Density of states near the Fermi level, formation energy and density of crystals that contain gallium

For each of 7 crystals that contain gallium, the table gives the density of states near the Fermi level, formation energy and density as calculated with r2SCAN+SOC in the unnamed code.

| crystal | structure | DOS within 0.2 eV of the Fermi level (states/eV per atom) | formation energy (eV/atom) | density (g/cm³) |
|---|---|---|---|---|
| Ga3InBSb5 | R3m | 0.042 | 0.0077 | 5.62 |
| Ga3BSb3N | Cm | 0.214 | 0.1225 | 5.68 |
| Zr2GaC | P6_3/mmc | 0.320 | -0.8661 | 6.45 |
| Ga3Cu2 | P-3m1 | 0.357 | -0.0431 | 7.48 |
| GaCu3N | Pm-3m | 0.362 | 0.3014 | 7.46 |
| V3Ga2WC2 | P3m1 | 0.534 | -0.4597 | 8.55 |
| GaRe3 | Pm-3n | 0.668 | 0.2662 | 17.86 |

Where the density of states near the Fermi level is higher, the density is mostly higher too. For GaCu3N and Ga3Cu2 the order is different: GaCu3N has the higher density of states near the Fermi level (0.362 states/eV per atom versus 0.357 states/eV per atom), while its density (7.46 g/cm³) is lower than that of Ga3Cu2 (7.48 g/cm³). Of all the entries, GaRe3 has the highest density of states near the Fermi level, at 0.668 states/eV per atom. The lowest density of states near the Fermi level, 0.042 states/eV per atom, is found for Ga3InBSb5.